**Computed mean nearest-neighbour distance and formation energy of crystals that contain indium**

In MACE 0.3.16, we ran MACE-MPA-0 calculations on 15 crystals that contain indium. The table holds the resulting mean nearest-neighbour distance and formation energy.

```
crystal	mean nearest-neighbour distance (Å)	formation energy (eV/atom)
InP2BrO4 (P4/mmm)	2.15	-1.0132
GaInO3 (I4/mcm)	2.01	-1.6143
AlIn2AsP2 (Imm2)	2.47	-0.3494
GaIn2FeTe6 (P-6m2)	2.74	-0.1097
In4Ni7Au (P2/m)	2.60	-0.0729
AlGaIn2P4 (Cm)	2.43	-0.3512
Na5In3O4 (C2/m)	2.29	-0.9736
AlGaIn2O4 (P-6m2)	2.08	-1.8555
GaIn2N3 (Imm2)	2.04	-0.1168
Sc2GaInN4 (P4/mmm)	2.15	-0.8649
Y3Sc2InN6 (Cm)	2.33	-1.4390
AlGaIn6P8 (Amm2)	2.58	-0.0223
AlIn2Sb3 (Pm)	2.76	-0.1292
RbInSiO4 (P6_3)	1.90	-2.3065
InAlSb2 (R-3m)	2.92	0.0091
```

Crystals with a higher formation energy tend to have a larger mean nearest-neighbour distance as well. One exception is GaIn2N3, whose formation energy of -0.1168 eV/atom is higher than the -1.4390 eV/atom of Y3Sc2InN6, whilst its mean nearest-neighbour distance, 2.04 Å, is smaller than 2.33 Å. Comparing AlGaIn6P8 with AlIn2Sb3 gives another case of this kind. Of the two, AlGaIn6P8 has the higher formation energy (-0.0223 eV/atom, compared with -0.1292 eV/atom), yet its mean nearest-neighbour distance (2.58 Å) is smaller than that of AlIn2Sb3 (2.76 Å). The 5 crystals that contain oxygen have a mean formation energy of -1.5526 eV/atom, the others one of -0.3446 eV/atom.